Calculated change in volume per atom, distance to the site's neighbours and substitution energy for platinum-doped crystals that contain nickel

The table below gives the change in volume per atom, distance to the site's neighbours and substitution energy of 14 platinum-doped crystals that contain nickel, calculated with PET-OMat-S in UPET.

| crystal | crystal structure | defect | change in volume (%) | mean distance to neighbours (Å) | substitution energy (eV) |
|---|---|---|---|---|---|
| HfNi5 | F-43m | Pt-doped, cell of 24 atoms | 1.2 | 2.8175 | -1.0 |
| Al4NiRu3 | Im-3m | Pt-doped, cell of 32 atoms | 0.9 | 2.6277 | -0.9 |
| In2Ni | I4/mcm | Pt-doped, cell of 24 atoms | 1.1 | 2.8150 | -0.7 |
| Ni | fcc | Pt-doped, cell of 27 atoms | 2.0 | 2.5317 | -0.2 |
| Ga5Ni | I4/mcm | Pt-doped, cell of 24 atoms | 1.9 | 2.6868 | -0.8 |
| ThNi2 | cubic Laves | Pt-doped, cell of 24 atoms | 1.6 | 2.6568 | -1.2 |
| FeNi4 | I4/m | Pt-doped, cell of 30 atoms | 1.7 | 2.5527 | -0.2 |
| AlCo2Ni | I4/mmm | Pt-doped, cell of 32 atoms | 1.7 | 2.5866 | -0.4 |
| Ti5Ni4P4 | I4/m | Pt-doped, cell of 26 atoms | 2.0 | 2.6442 | 0.3 |
| FeNiB | Amm2 | Pt-doped, cell of 24 atoms | 3.1 | 2.5471 | 0.5 |
| CoNiSi4 | P4/mmm | Pt-doped, cell of 24 atoms | 3.2 | 2.4640 | 0.0 |
| Ta2Ni | I4/mcm | Pt-doped, cell of 24 atoms | 1.8 | 2.6633 | -0.6 |
| Fe3Co2Ni | P-3m1 | Pt-doped, cell of 36 atoms | 1.5 | 2.5639 | -0.2 |
| CoNiSi2 | Pmmm | Pt-doped, −3.6% biaxial strain in the (100) plane, cell of 32 atoms | 2.9 | 2.6856 | 0.9 |

In most cases, a crystal whose substitution energy is higher also has a larger change in volume per atom. The trend does not hold for Pt-doped Fe3Co2Ni and Pt-doped Ga5Ni. Although Pt-doped Fe3Co2Ni has a higher substitution energy (-0.2 eV versus -0.8 eV), its change in volume per atom is smaller, at 1.5 % compared with 1.9 %. The change in volume per atom ranges from 0.9 % for Pt-doped Al4NiRu3 to 3.2 % for Pt-doped CoNiSi4. The defects here carry no charge, and the energies assume exchange of atoms with the pure elements.